**Comparing outward shift of the neighbours and maximum shift of a host atom among point defects in crystals that contain tin**

Below, 9 point defects in crystals that contain tin are compared by their outward shift of the neighbours and maximum shift of a host atom, each calculated with PBEsol as implemented in SIESTA 5.4.2.

| crystal | crystal structure | defect | mean outward shift of neighbours (Å) | max. shift of a host atom (Å) |
|---|---|---|---|---|
| KSnP | P6_3mc | K vacancy, cell of 23 atoms | 0.020 | 0.06 |
| Sn6Te2SeS3 | C2/m | Se-on-S antisite (site 2 of 2), cell of 24 atoms | 0.062 | 0.06 |
| SnO2 | P4_2/mnm | O vacancy, cell of 23 atoms | -0.061 | 0.11 |
| SnC | P6_3mc | C vacancy (site 1 of 2), cell of 31 atoms | -0.072 | 0.12 |
| CdSn2Te3 | P-3m1 | Te-on-Cd antisite, cell of 24 atoms | 0.136 | 0.14 |
| Au5Sn | R32 | Sn-on-Au antisite (next to 9 Au and 3 Sn), cell of 24 atoms | 0.039 | 0.15 |
| Hf2SiSnO8 | I-4m2 | Hf vacancy (4-fold site), cell of 23 atoms | -0.047 | 0.26 |
| SnSiO4 | Cmmm | Si vacancy, +0.8% biaxial strain in the (001) plane, cell of 23 atoms | 0.197 | 0.36 |
| SnSeS | – | Sn vacancy, sheet, cell of 35 atoms | -0.168 | 2.30 |

For these crystals, the outward shift of the neighbours and the maximum shift of a host atom appear to vary independently of each other.